Below are the mean nearest-neighbour distance, formation energy and effective electron mass of 10 crystals of four elements. None of these numbers comes from experiment. They were all calculated in VASP 6.6.1 at the PBE level.

```
crystal     structure  mean nearest-neighbour distance (Å)  formation energy (eV/atom)  electron mass (mₑ)
SrSc2SnO6          R3                                2.112                       −2.83                0.54
Mg4HfSnO8        P2/m                                2.049                       −2.63                0.40
KZr2BiO6         Amm2                                2.153                       −2.63                1.07
HfSiSnO6       P222_1                                1.769                       −2.46                0.75
HfZn2SiO6          R3                                1.890                       −2.32                0.35
Ti2Ge3SnO9     P4/mmm                                2.098                       −1.66                0.30
NaAgGeO3         Pmm2                                1.928                       −1.22                0.32
KLiHfN2         P-4m2                                2.246                       −0.92                0.54
Cs2Mg2BiSb       P4mm                                3.286                       −0.53                0.27
SiGePb2C4        P3m1                                2.027                        0.95                0.06
```

For SiGePb2C4 the formation energy is 0.95 eV/atom. No crystal in the table goes above that. For SrSc2SnO6 it is −2.83 eV/atom, and none goes below. The effective electron mass and the formation energy tend to move in opposite directions in this table. A crystal with a larger effective electron mass will most often have a lower formation energy. A few may break the pattern. Not every pair follows the trend. For KLiHfN2 the effective electron mass is 0.54 mₑ and the formation energy is −0.92 eV/atom. For HfZn2SiO6 they are 0.35 mₑ and −2.32 eV/atom. So KLiHfN2 has the larger effective electron mass, but its formation energy is higher. Now group the crystals. Take the 7 that contain oxygen. Their formation energy averages −2.25 eV/atom. For the rest, the average is −0.17 eV/atom.